## Substitution energy, change in volume per atom and distance to the site's neighbours of hafnium-doped crystals

The table lists substitution energy, change in volume per atom and distance to the site's neighbours for 9 hafnium-doped crystals. All values were calculated with r2SCAN in the unnamed code.

| crystal | crystal structure | defect | substitution energy (eV) | change in volume (%) | mean distance to neighbours (Å) |
|---|---|---|---|---|---|
| Zr5Ge3 | P6_3/mcm | Hf-doped, cell of 32 atoms | 0.3 | −0.22 | 3.2542 |
| YAuGe | P6_3mc | Hf-doped, cell of 24 atoms | 2.1 | −1.69 | 3.1812 |
| Ti3Au | Pm-3n | Hf-doped, cell of 32 atoms | 0.2 | 1.00 | 2.9935 |
| ZrTiSi4 | Amm2 | Hf-doped, cell of 30 atoms | 0.0 | 1.37 | 2.7359 |
| Ti5Se4 | I4/m | Hf-doped, cell of 27 atoms | 0.3 | 1.25 | 2.7318 |
| Cu3SbSe4 | I-42m | Hf-doped, cell of 32 atoms | −3.0 | −0.51 | 2.5357 |
| Ce2YO3 | P-3m1 | Hf-doped, cell of 24 atoms | 1.5 | −1.47 | 2.1835 |
| AcN | wurtzite | Hf-doped, cell of 36 atoms | −1.1 | −2.80 | 2.1031 |
| LaVO4 | P2_1/c | Hf-doped, cell of 24 atoms | 1.2 | 3.21 | 1.9770 |

Between the distance to the site's neighbours and the substitution energy, this table shows no clear connection. The largest distance to the site's neighbours belongs to Hf-doped Zr5Ge3. The smallest belongs to Hf-doped LaVO4.

The defect energies refer to the pure elements as the source and sink of atoms. The defects carry no charge.